The table lists the defect formation energy and gap between filled and empty levels of 9 oxygen vacancies. All values were calculated with PBE in CP2K.

```
crystal    crystal structure                                               defect  defect formation energy (eV)  gap between filled and empty levels (eV)
MgO                rock salt                          O vacancy, cell of 53 atoms                         1.510                                     2.423
Cu2O                   Pn-3m                          O vacancy, cell of 23 atoms                         1.839                                     0.913
RbLi6BiO6               R-3m                          O vacancy, cell of 27 atoms                         3.052                                     0.703
NbPO5                 P4/nmm            O vacancy (next to 1 P), cell of 27 atoms                         4.480                                     2.513
TaNbO5                    Pm            O vacancy (site 3 of 5), cell of 27 atoms                         5.258                                     0.298
HfTiO4                  C2/m            O vacancy (site 1 of 4), cell of 35 atoms                         6.118                                     0.604
Y2TaNbO8                  P2            O vacancy (site 2 of 4), cell of 23 atoms                         6.230                                     0.705
Al2O3                   C2/m            O vacancy (site 1 of 3), cell of 29 atoms                         6.408                                     3.269
Ba2ZrHfO6             P4/mmm  O vacancy (next to 1 Hf and 1 Zr), cell of 29 atoms                         6.595                                     0.389
```

In this set, the defect formation energy does not follow the gap between filled and empty levels in any clear way.

The defects are neutral. Their energies are for atoms exchanged with the pure elements.